The table covers 8 crystals that contain tin. Each row gives the density, minimum direct gap and effective electron mass as calculated with r2SCAN in VASP 6.6.1.

```
crystal                density (g/cm³)  minimum direct gap (eV)  electron mass (mₑ)
HfPtSn (half-Heusler)           12.842                     2.20               0.761
ZrHf2SnO8 (P1)                   8.243                     4.22               1.358
YNbNi2Sn2 (R3m)                  7.623                     0.95               0.519
KSn2BiO6 (P4/mmm)                7.248                     3.36               0.368
YVNi2Sn2 (R3m)                   7.245                     0.82               0.730
Ba3ZrSn2O9 (Cmmm)                6.806                     3.19               0.326
ScTaSn2O6 (Amm2)                 6.680                     2.89               0.392
HfSi2SnO8 (Immm)                 6.671                     3.40               0.371
```

HfSi2SnO8 sits at the low end with a density of 6.671 g/cm³, and HfPtSn at the high end with 12.842 g/cm³. There is a tendency for the density to be higher where the effective electron mass is larger. ScTaSn2O6 and KSn2BiO6 go against this: the effective electron mass of ScTaSn2O6 is larger (0.392 mₑ against 0.368 mₑ), yet its density is lower (6.680 g/cm³ against 7.248 g/cm³). A further exception is HfSi2SnO8 compared with Ba3ZrSn2O9. Its effective electron mass is larger (0.371 mₑ vs. 0.326 mₑ), while its density is lower (6.671 g/cm³ vs. 6.806 g/cm³).